Listed below are lattice parameter a and band gap for 12 crystals with the zinc-blende structure. None of the values is measured, since all come from AM05 calculations in SIESTA 5.4.2.

```
crystal	a (Å)	band gap (eV)
AlN	4.38	3.16
ScN	4.85	2.38
AlP	5.49	1.50
AlAs	5.71	1.51
TiGe	5.78	0.19
MnSe	5.86	0.00
GaSb	6.16	0.00
GeSn	6.17	0.00
AlSb	6.19	1.29
HgSe	6.23	0.00
CdTe	6.55	0.74
BiSb	7.10	0.00
```

Where the band gap is larger, the lattice parameter a is usually smaller. CdTe runs against this tendency when compared with MnSe. Its band gap is larger, with 0.74 eV as opposed to 0.00 eV. Its lattice parameter a, however, is larger, with 6.55 Å as opposed to 5.86 Å. A single element is replaced by the next one down its group in the series AlN 3.16 eV, AlP 1.50 eV, AlAs 1.51 eV, AlSb 1.29 eV. The band gap shows no steady trend across these replacements.

Band gaps calculated with AM05 are usually smaller than measured ones.